**Results for films that contain germanium: band gap and electron affinity**

Calculations with HSE06@PBE, carried out in GPAW 26.7.0, provided the band gap and electron affinity of the 13 films that contain germanium given in the table. The structures used here were obtained from a previous relaxation with PBE.

```
crystal         crystal structure              film  band gap (eV)  electron affinity (eV)
Mg4SiGe(11-20)               R-3m             9.0 Å           0.89                     3.1
Ge2SnTe3(010)                  Cm             4.3 Å           0.96                     3.9
Si3GeC2(110)               C222_1             9.1 Å           1.01                     3.9
CaMgGe(110)          half-Heusler             9.6 Å           1.05                     2.8
Si7Ge(010)                   Cmm2   9.5 Å, H-capped           1.31                     3.6
Si2Ge3Sn(100)               I-4m2   6.1 Å, H-capped           1.67                     3.2
Si3Ge(001)                   P2/m   6.8 Å, H-capped           1.72                     3.3
HfGeTe4(110)               Cmc2_1             3.8 Å           2.00                     3.4
MgGeN2(100)                Pna2_1             8.3 Å           2.45                     3.3
ZnGeN2(010)                Pna2_1            16.2 Å           2.84                     4.1
GeSiC2(110)                 I-42d  11.1 Å, H-capped           2.95                     2.4
GeSnO4(110)                I4_1md             7.0 Å           3.12                     6.1
SiGeO4(010)                    Cc             4.4 Å           6.07                     3.6
```

For the crystals in the table, the band gap gives no clear indication of the electron affinity.